Calculated lattice parameter a, density and density of states near the Fermi level for crystals of space group Pmmm that contain nitrogen

The table below lists the lattice parameter a, density and density of states near the Fermi level of 8 crystals of space group Pmmm that contain nitrogen, calculated with PBEsol in GPAW 26.7.0.

| crystal | a (Å) | density (g/cm³) | DOS within 0.2 eV of the Fermi level (states/eV per atom) |
|---|---|---|---|
| CaZn2SbN | 3.31 | 5.854 | 0.3 |
| Ti2INF2 | 3.22 | 4.971 | 0.4 |
| Zr2TiNbN4 | 3.12 | 7.252 | 0.4 |
| Hf2TiNbN4 | 3.11 | 10.711 | 0.4 |
| Ti2BrNF2 | 3.10 | 4.488 | 0.4 |
| TaNb3N4 | 3.09 | 10.235 | 0.4 |
| Ti2NClF2 | 3.03 | 3.842 | 0.4 |
| TiNbMo2N4 | 3.02 | 8.176 | 0.6 |

CaZn2SbN came out with the largest lattice parameter a, 3.31 Å, while TiNbMo2N4 had the smallest lattice parameter a, 3.02 Å. On the whole, the density of states near the Fermi level tended to be lower where the lattice parameter a was larger. The lattice parameter a hardly separated Ti2NClF2 (3.03 Å) from TiNbMo2N4 (3.02 Å). The density of states near the Fermi level did: 0.4 states/eV per atom for Ti2NClF2, 0.6 states/eV per atom for TiNbMo2N4.